# Table of density and lattice parameter c, crystals of space group P422

Below are the density and lattice parameter c of 12 crystals of space group P422, each obtained from a MACE-MPA-0 calculation in MACE 0.3.16.

```
crystal     density (g/cm³)   c (Å)
CoNiW8Si2            16.074  4.8311
HfTi2NbO8             6.516  4.9000
ZrHfTi2O8             6.345  4.9258
HfTi2MoO8             6.498  4.9311
Ta8B3C               15.192  5.0237
ZrHfNb2O8             7.165  5.1021
Ta8BC3               15.664  5.1043
Nb8FeCoSi2            7.804  5.1111
Mn2ZnIn8Cu            7.604  5.5098
Mn2In8CuAu            8.319  5.5915
ZrHfTi2Se8            5.984  6.3138
ZrWTe8                7.123  6.8445
```

ZrHfTi2Se8 sits at the bottom in density with 5.984 g/cm³. CoNiW8Si2 sits at the top with 16.074 g/cm³. No trend links the lattice parameter c to the density among the listed crystals. Averaged over the 5 crystals that contain hafnium, the density is 6.502 g/cm³. Averaged over the others, it is 11.111 g/cm³. Ta8BC3 (5.1043 Å) and Nb8FeCoSi2 (5.1111 Å) match in lattice parameter c. Their density differs: 15.664 g/cm³ for Ta8BC3, 7.804 g/cm³ for Nb8FeCoSi2.